## Crystals that contain germanium: band gaps

The table lists band gaps for 11 crystals that contain germanium, calculated with HSE06 in VASP. Before these calculations, each structure was relaxed with r2SCAN+rVV10. The atomic mass column is taken from the chemical formula alone.

| crystal | mean atomic mass (u) | band gap (eV) |
|---|---|---|
| GeH4 (C2/c) | 15.33 | 2.007 |
| GeSiC2 (P-6m2) | 31.18 | 2.304 |
| GeS (P3m1) | 52.34 | 1.105 |
| GeSnO2 (I4mm) | 55.83 | 0.912 |
| GeSnO2 (P4mm) | 55.83 | 1.033 |
| GeSb2S4 (R3m) | 63.48 | 0.386 |
| Ge2SeS (Pmc2_1) | 64.07 | 1.545 |
| Ga4GeTe6S (P-3m1) | 95.77 | 0.000 |
| Ga4GeTe7 (P-3m1) | 103.73 | 0.000 |
| ScInGe2Te5 (P3m1) | 104.78 | 0.327 |
| InGeSbTe4 (Cm) | 117.09 | 0.000 |

With almost equal mean atomic mass (63.48 u and 64.07 u), GeSb2S4 and Ge2SeS still differ in band gap, at 0.386 eV and 1.545 eV. Where the mean atomic mass is higher, the band gap is usually smaller. Ge2SeS does not fit this trend. Its mean atomic mass is higher than that of GeSnO2 (I4mm) (64.07 u against 55.83 u), yet its band gap is larger (1.545 eV against 0.912 eV). ScInGe2Te5 is also an exception. Its mean atomic mass is higher than that of Ga4GeTe6S (104.78 u against 95.77 u), yet its band gap is larger (0.327 eV against 0.000 eV). The 4 crystals that contain tellurium have a mean band gap of 0.082 eV, the others one of 1.327 eV.